The table below lists the in-plane Young's modulus and mean nearest-neighbour distance of 10 sheets that contain sulfur, all calculated with PET-OMAD-S in UPET.

```
crystal,in-plane Young's modulus (N/m),mean nearest-neighbour distance (Å)
As2S3,35,2.326
In4Te2SeS,41,2.651
In2SeS,48,2.583
Ga3In3Te2SeS3,54,2.528
SnBiSbS4,60,2.758
Sn3SeS5,62,2.582
Ga6TeSe3S2,66,2.420
HfS2,70,2.531
Ge2Sb2S5,96,2.663
WMo2Te3S3,109,2.505
```

Comparing the in-plane Young's modulus and the mean nearest-neighbour distance column, we find no clear trend between them. Looking down the mean nearest-neighbour distance column, the largest value belongs to SnBiSbS4 (2.758 Å) and the smallest to As2S3 (2.326 Å).